Results for crystals that contain indium: density, elastic constant C11 and bulk modulus

For 13 crystals that contain indium, the density, elastic constant C11 and bulk modulus were calculated with PBEsol, using the unnamed code. The results are collected in the following table.

```
crystal        structure  density (g/cm³)  C11 (GPa)  bulk modulus (GPa)
In2Cd       antifluorite            7.177      50.02                  43
InAgSe2            P-4m2            5.796      77.94                  54
In3SbP2            I-4m2            5.175      96.87                  57
AlGaIn2Se6            R3            5.756     111.14                  70
In3AsPN             P3m1            5.660     105.96                  72
Th2InH4           I4/mcm           10.099     186.07                 104
InNi4Ge3           Im-3m            8.932     174.15                 146
AlIn2N3           P6_3mc            6.005     238.42                 152
AlGa2In2N5         I-4m2            6.099     303.63                 167
ScIn3O6               R3            6.473     287.96                 171
InNi3             I4/mmm            9.688     233.21                 179
YGa2InO6           P-3m1            6.122     263.09                 180
Sc2InN3           P4/mmm            5.861     401.02                 200
```

As a tendency, the bulk modulus increased along with the elastic constant C11 across the table. One exception was AlGa2In2N5: its elastic constant C11 was higher than that of InNi3 (303.63 GPa against 233.21 GPa), yet its bulk modulus, 167 GPa, was lower than the 179 GPa of InNi3.